The maximum atomic spin moment and density of states near the Fermi level of point defects in crystals that contain cobalt

In the table, 11 point defects in crystals that contain cobalt appear with their maximum atomic spin moment and density of states near the Fermi level. Each value was calculated with r2SCAN in VASP. All crystal structures had been relaxed beforehand with PBE.

```
crystal,crystal structure,defect,max. spin moment of an atom (μB),DOS within 0.4 eV of the Fermi level (states/eV per atom)
Al2CoRh,P4/mmm,25% Zn,0.97,0.326
Co2SiO4,spinel,"Co vacancy, cell of 27 atoms",2.90,0.336
CoSi2,fluorite,"Co-on-Si antisite, cell of 24 atoms",1.68,0.368
FeCoSi,P-3m1,"25% Ga, −1.2% biaxial strain in the (0001) plane",2.96,0.370
Fe3Co2Pt,P2/m,25% Ni,3.08,0.598
TaCoSb,half-Heusler,"Co-on-Ta antisite, cell of 24 atoms",1.72,0.681
ZnFe2Co,P4/mmm,25% Cr,2.91,0.706
Mn2Co3Ni3,P-4m2,16.7% Cu,3.62,0.721
Co,fcc,"Au-doped, cell of 27 atoms",1.91,0.755
Co3Rh2Ru,P3m1,16.7% Ni,2.02,1.084
Co2Ir,Immm,"Ir vacancy, +4.5% biaxial strain in the (010) plane, cell of 23 atoms",2.11,1.087
```

The maximum atomic spin moment did not follow the density of states near the Fermi level in any clear way here. We split the table into the 3 crystals that contain iron and the others. The mean maximum atomic spin moment was 2.98 μB for the first group and 2.12 μB for the second.